**Results for point defects in crystals that contain mercury: maximum gap near the Fermi level, defect formation energy and maximum shift of a host atom**

For 14 point defects in crystals that contain mercury, we calculated the maximum gap near the Fermi level, defect formation energy and maximum shift of a host atom with r2SCAN, using the unnamed code. The results are collected in the table.

```
crystal        crystal structure                                                      defect  max. gap near the Fermi level (eV)  defect formation energy (eV)  max. shift of a host atom (Å)
CdHgTeS                    P-4m2                 Te vacancy (next to 4 Hg), cell of 31 atoms                                0.78                          1.15                            2.8
Cd5HgSe5S                     R3                           Cd interstitial, cell of 25 atoms                                0.90                          0.57                            2.7
MgZn3Hg2S6                    Cm                           Zn interstitial, cell of 25 atoms                                1.14                          1.14                            1.4
Cd4Hg2Se5S                    Cm                            S interstitial, cell of 37 atoms                                0.58                          1.28                            1.2
ZnCd2Hg3Te3S3                 Cm                           Ar interstitial, cell of 37 atoms                                0.33                          1.54                            1.1
ZnHg3Se2S2                  Pmm2                                Se vacancy, cell of 31 atoms                                0.90                          1.48                            0.8
Zn3Hg2S5                     R3m                   S vacancy (site 2 of 5), cell of 29 atoms                                0.90                          4.08                            0.6
Cd3Hg2S5                     R3m            S-on-Hg antisite (site 1 of 2), cell of 30 atoms                                0.75                          2.31                            0.6
ZnHg2Te3                      C2           Zn-on-Te antisite (2-fold site), cell of 24 atoms                                0.69                          1.40                            0.4
Mg2ZnHgO4                   Amm2                         Zn-on-Hg antisite, cell of 32 atoms                                1.27                         −2.90                            0.2
Zn3CdHg3Te7                  R3m           Hg-on-Zn antisite (site 1 of 3), cell of 42 atoms                                0.29                          0.63                            0.2
HgZnTe2                   P6_3mc                         Zn-on-Hg antisite, cell of 32 atoms                                0.48                         −0.77                            0.2
Zn3Hg2SeS4                   R3m  Se-on-S antisite (next to 1 Hg and 3 Zn), cell of 30 atoms                                0.71                          0.11                            0.1
ZnCd2Hg2S5                    Cm           Cd-on-Hg antisite (site 1 of 2), cell of 50 atoms                                0.93                         −1.20                            0.0
```

For these crystals, knowing the defect formation energy tells you little about the maximum gap near the Fermi level. The 5 crystals that contain tellurium have a mean maximum gap near the Fermi level of 0.51 eV, the others one of 0.90 eV. With 1.27 eV, the maximum gap near the Fermi level of the Zn-on-Hg antisite in Mg2ZnHgO4 is the largest in this table. The maximum gap near the Fermi level of the Hg-on-Zn antisite in Zn3CdHg3Te7, 0.29 eV, is the smallest.